## Data set on point defects in crystals that contain gallium, with maximum shift of a host atom and outward shift of the neighbours

PBEsol calculations in Quantum ESPRESSO gave the maximum shift of a host atom and outward shift of the neighbours listed here for 14 point defects in crystals that contain gallium.

```
crystal     crystal structure                                            defect  max. shift of a host atom (Å)  mean outward shift of neighbours (Å)
Ga2O3                    R-3c                       O vacancy, cell of 39 atoms                           0.30                                -0.087
AlGa2InO6                  R3        Ga vacancy (site 2 of 2), cell of 39 atoms                           0.25                                 0.176
Al3GaO6                    R3         O vacancy (site 1 of 2), cell of 39 atoms                           0.52                                -0.070
Ga5InP6                  Pmm2         P vacancy (site 2 of 4), cell of 23 atoms                           0.43                                -0.198
Al2GaInO6                  R3               In-on-Ga antisite, cell of 40 atoms                           0.16                                 0.100
GaIn2As3                I-4m2               Ga-on-In antisite, cell of 30 atoms                           0.15                                -0.137
GaInAsN                   R3m               In-on-Ga antisite, cell of 28 atoms                           0.31                                 0.304
GaInN2                   P3m1               In-on-Ga antisite, cell of 36 atoms                           0.15                                 0.151
Ga4GeO8                  C2/m        O vacancy (next to 4 Ga), cell of 25 atoms                           0.46                                -0.066
SrLaGaO4                 I4mm        O vacancy (next to 2 Ga), cell of 34 atoms                           0.22                                -0.220
AlGaB4N6                   Pm         B vacancy (site 3 of 4), cell of 23 atoms                           0.25                                 0.153
GaP                 rock salt                      Ga vacancy, cell of 31 atoms                           0.12                                 0.122
Ga6Sb2AsP3                 Pm  Sb-on-P antisite (site 3 of 3), cell of 24 atoms                           0.22                                 0.172
TiGa                   P4/mmm                      Ga vacancy, cell of 31 atoms                           0.05                                -0.020
```

The data gave no sign of a clear link between maximum shift of a host atom and outward shift of the neighbours. The maximum shift of a host atom ranged from 0.05 Å for the Ga vacancy in TiGa to 0.52 Å for the O vacancy in Al3GaO6.